This brief covers 13 point defects in crystals that contain silicon. For each, it gives defect formation energy and density of states near the Fermi level. The values come from PBEsol calculations run in VASP.

| crystal | crystal structure | defect | defect formation energy (eV) | DOS within 0.4 eV of the Fermi level (states/eV per atom) |
|---|---|---|---|---|
| NbWSi3Ge | Pm | Ge-on-Si antisite (next to 4 Ge, 3 Nb, 1 Si and 2 W), cell of 24 atoms | 0.491 | 0.267 |
| YNbBe2Si2 | P-3m1 | B interstitial, +2% biaxial strain in the (0001) plane, cell of 25 atoms | 1.263 | 0.271 |
| TaNbSi2C4 | P3m1 | Ta interstitial, cell of 33 atoms | 1.470 | 0.298 |
| NiSi | Pnma | Si-on-Ni antisite, cell of 32 atoms | 1.591 | 0.332 |
| TaWSi4 | Cmmm | Ta-on-Si antisite (next to 5 Si, 2 Ta and 3 W), cell of 36 atoms | 2.362 | 0.285 |
| Be2Si2As3P | Pm | Si vacancy (next to 3 As and 1 P), cell of 31 atoms | 2.398 | 0.242 |
| Ti2SiC | Pmm2 | Ti vacancy (12-fold site), +0.8% biaxial strain in the (001) plane, cell of 31 atoms | 2.597 | 0.654 |
| PdPt3Si2Ge2 | Pm | Ge-on-Pd antisite, cell of 32 atoms | 2.772 | 0.307 |
| WSiC2 | R3m | W vacancy, cell of 27 atoms | 2.934 | 0.379 |
| WSi2 | I4/mmm | Si-on-W antisite, cell of 27 atoms | 3.191 | 0.229 |
| MoSiGe | I4mm | C interstitial, cell of 28 atoms | 3.933 | 0.223 |
| HfTiSi4 | Amm2 | Si-on-Ti antisite, cell of 30 atoms | 4.124 | 0.270 |
| W2MoSi4Ge2 | Cm | Si-on-W antisite (next to 10 Si), cell of 27 atoms | 4.653 | 0.311 |

In this set, the defect formation energy does not follow the density of states near the Fermi level in any clear way. Of the crystals listed, 3 contain carbon. On average, their density of states near the Fermi level is 0.444 states/eV per atom. For the others it is 0.274 states/eV per atom. The defects are neutral. Their energies refer to atoms exchanged with the pure elements.